In UPET 0.3.1, with PET-OMAD-S, the longitudinal speed of sound and formation energy were calculated for 10 crystals that contain bismuth, and the table reports the results.

| crystal | structure | longitudinal speed of sound (km/s) | formation energy (eV/atom) |
|---|---|---|---|
| Ba2Mg4Bi3As | Cm | 3.38 | −0.70 |
| BiSe3 | P4/mmm | 3.55 | 0.15 |
| Mg6Bi3Sb | Cm | 3.29 | −0.27 |
| InPd2Bi | Pmn2_1 | 3.54 | −0.41 |
| TaNbBi2 | Imm2 | 3.70 | 0.36 |
| Mg4Ag4Bi3Sb | P-43m | 3.19 | −0.17 |
| LiBi6Se8 | R-3 | 2.63 | −0.34 |
| Ga3InBiSb2P | Cm | 3.67 | −0.07 |
| Pt6BiSb | I4mm | 3.50 | −0.11 |
| Na3BiSe4 | I-43m | 2.58 | −0.63 |

Of all entries, TaNbBi2 shows the highest longitudinal speed of sound and Na3BiSe4 the lowest, with 3.70 km/s and 2.58 km/s respectively. Taken over the whole table, a higher longitudinal speed of sound is mostly found together with a higher formation energy.

Compare Mg4Ag4Bi3Sb and InPd2Bi. Although the formation energy of Mg4Ag4Bi3Sb is higher (−0.17 eV/atom against −0.41 eV/atom), its longitudinal speed of sound (3.19 km/s) is lower than the 3.54 km/s of InPd2Bi. Also at odds with the tendency are LiBi6Se8 and Ba2Mg4Bi3As. With −0.34 eV/atom against −0.70 eV/atom, LiBi6Se8 has the higher formation energy, while its longitudinal speed of sound is lower (2.63 km/s compared with 3.38 km/s for Ba2Mg4Bi3As). On average, the longitudinal speed of sound is 2.92 km/s for the 3 crystals that contain selenium and 3.47 km/s for the rest.